Computed elastic constant C13, elastic constant C44 and formation energy of selected crystals that contain beryllium

The elastic constant C13, elastic constant C44 and formation energy of 12 crystals that contain beryllium were computed with UPET, using PET-OMAD-S, and are shown in the following table. One column, the mean atomic mass, comes from the formula rather than from the calculations.

| crystal | structure | C13 (GPa) | C44 (GPa) | mean atomic mass (u) | formation energy (eV/atom) |
|---|---|---|---|---|---|
| ZnBeCdTe3 | P3m1 | 30.1 | 17.42 | 95 | -0.3211 |
| Be2Cd2HgTe5 | R3m | 32.7 | 15.69 | 108 | -0.2349 |
| Be5CdSe6 | P3m1 | 34.5 | 32.27 | 53 | -0.7035 |
| BeCd3TeSe3 | P3m1 | 36.1 | 15.42 | 89 | -0.5051 |
| Zn3BeCd3Se7 | R3m | 38.7 | 19.62 | 78 | -0.5934 |
| Mg3BeSeS3 | R3m | 39.8 | 12.31 | 32 | -1.1933 |
| LiBe2CdGe | P4/nmm | 40.2 | 19.13 | 42 | 0.2288 |
| BeCd2Te2S | I-4m2 | 43.3 | 27.23 | 87 | -0.4157 |
| Zn2BeS3 | P3m1 | 46.2 | 34.79 | 39 | -0.8842 |
| Mg2BeAsP | P3m1 | 52.2 | 27.78 | 33 | -0.4345 |
| BeHgS2 | P4/mmm | 66.1 | 38.75 | 68 | -0.0673 |
| Ta2Be | I4/mcm | 135.5 | 119.18 | 124 | -0.1530 |

The elastic constant C44 ranges from 12.31 GPa for Mg3BeSeS3 to 119.18 GPa for Ta2Be. If one sorts the crystals by elastic constant C44, the elastic constant C13 mostly increases along with it: a higher elastic constant C44 tends to come with a higher elastic constant C13. Compare Be5CdSe6 with LiBe2CdGe. The elastic constant C44 of Be5CdSe6 is higher (32.27 GPa against 19.13 GPa), while its elastic constant C13 is lower (34.5 GPa against 40.2 GPa), contrary to the tendency. Another such case is ZnBeCdTe3 compared with Mg3BeSeS3. The elastic constant C44 of ZnBeCdTe3, 17.42 GPa, is higher than the 12.31 GPa found for Mg3BeSeS3, yet the elastic constant C13 of ZnBeCdTe3 (30.1 GPa) is lower than that of Mg3BeSeS3 (39.8 GPa). If we separate the 7 crystals that contain cadmium from the rest, their mean elastic constant C44 is 20.97 GPa, against 46.56 GPa for the rest.